The table summarizes vdW-DF-C09 results from SIESTA for the electron affinity, ionisation energy and band gap of 8 films that contain aluminium. We used crystal structures relaxed earlier with PBEsol.

```
crystal            crystal structure    film  electron affinity (eV)  ionisation energy (eV)  band gap (eV)
AlInCu2O4(010)                  C2/m   7.6 Å                   4.467                    4.80          0.335
AlB3PN3(010)                      Cm   7.0 Å                   4.259                    5.10          0.837
Al3Ga2AsP4(11-20)                R3m   7.8 Å                   4.218                    5.41          1.188
Sc4AlN5(100)                    I4/m  13.9 Å                   3.076                    3.50          0.421
ScAlO3(11-20)                    R3c  10.1 Å                   2.837                    6.72          3.886
Li4TaAlO6(010)                  Amm2  15.5 Å                   2.030                    5.17          3.139
ScAlN2(11-20)                   P3m1  10.0 Å                   1.902                    4.21          2.310
Al2O3(0001)                     R-3c  13.0 Å                   1.761                    6.77          5.008
```

The ionisation energy and the band gap tend to rise together, with a higher ionisation energy generally accompanied by a larger band gap. Not every crystal follows this pattern. Compare AlB3PN3(010) and ScAlN2(11-20), whose ionisation energy values are 5.10 eV and 4.21 eV, respectively. Although the ionisation energy of AlB3PN3(010) is higher, its band gap (0.837 eV) is smaller than that of ScAlN2(11-20) (2.310 eV). Although AlB3PN3(010) and Li4TaAlO6(010) are almost identical in ionisation energy (5.10 eV versus 5.17 eV), they differ noticeably in band gap (0.837 eV versus 3.139 eV).